## Films with (001) faces: minimum direct gap, electron affinity and ionisation energy

This report covers 9 films with (001) faces. Their minimum direct gap, electron affinity and ionisation energy were obtained from PBE+D3(BJ) calculations carried out with VASP. The crystal structures were relaxed beforehand with PBEsol, a different method from the one used for these values.

| crystal | crystal structure | film | minimum direct gap (eV) | electron affinity (eV) | ionisation energy (eV) |
|---|---|---|---|---|---|
| Na3PS4(001) | I-43m | 10.4 Å | 2.51 | 3.254 | 5.8 |
| KCl(001) | rock salt | 6.2 Å | 4.99 | 1.242 | 6.2 |
| Ge(001) | diamond | 8.5 Å, H-capped | 1.22 | 3.588 | 4.8 |
| SnO2(001) | rutile | 8.0 Å | 0.55 | 5.801 | 6.3 |
| KClO4(001) | Pnma | 7.3 Å | 5.65 | 1.879 | 7.5 |
| SrMgO2(001) | Pnma | 5.4 Å | 3.01 | 2.798 | 5.5 |
| ZnO(001) | rock salt | 6.4 Å | 2.28 | 4.272 | 5.0 |
| Na3AlP2(001) | Ibam | 6.7 Å | 1.01 | 3.047 | 4.0 |
| SiGeSn(001) | C2/m | 5.3 Å, H-capped | 1.29 | 3.627 | 4.9 |

Crystals with a larger electron affinity tend to have a smaller minimum direct gap, though this is not a strict rule. The tendency does not hold for ZnO(001) and Na3AlP2(001). The electron affinity of ZnO(001) is larger, 4.272 eV compared with 3.047 eV, but its minimum direct gap, 2.28 eV, is larger than that of Na3AlP2(001), 1.01 eV. Sorted from the largest electron affinity to the smallest electron affinity, the list starts with SnO2(001) at 5.801 eV and ends with KCl(001) at 1.242 eV.